**Results for elemental crystals: volume per atom, density of states near the Fermi level and Fermi velocity**

The table lists the volume per atom, density of states near the Fermi level and Fermi velocity of 9 elemental crystals, calculated with r2SCAN+D4 in VASP 6.6.1.

| crystal | structure | volume per atom (Å³) | DOS within 0.2 eV of the Fermi level (states/eV per atom) | mean Fermi velocity (×10⁵ m/s) |
|---|---|---|---|---|
| Al | fcc | 15.679 | 0.3 | 15.4 |
| Se | Pm-3m | 21.959 | 0.5 | 16.8 |
| In | bcc | 26.227 | 0.5 | 15.7 |
| In | Pm-3m | 27.881 | 0.5 | 13.9 |
| Na | bcc | 38.468 | 0.5 | 11.1 |
| Ba | bcc | 64.683 | 1.2 | 4.0 |
| K | fcc | 75.742 | 0.7 | 8.7 |
| Rb | hcp | 94.269 | 0.8 | 8.0 |
| Rb | I4_1/amd | 96.164 | 0.9 | 6.5 |

Crystals with a larger volume per atom tend to have a higher density of states near the Fermi level as well. Compared with Ba, Rb (hcp) has a larger volume per atom, 94.269 Å³ against 64.683 Å³, and nevertheless a lower density of states near the Fermi level, 0.8 states/eV per atom against 1.2 states/eV per atom. At the extremes of volume per atom lie Rb (I4_1/amd), with 96.164 Å³, and Al, with 15.679 Å³.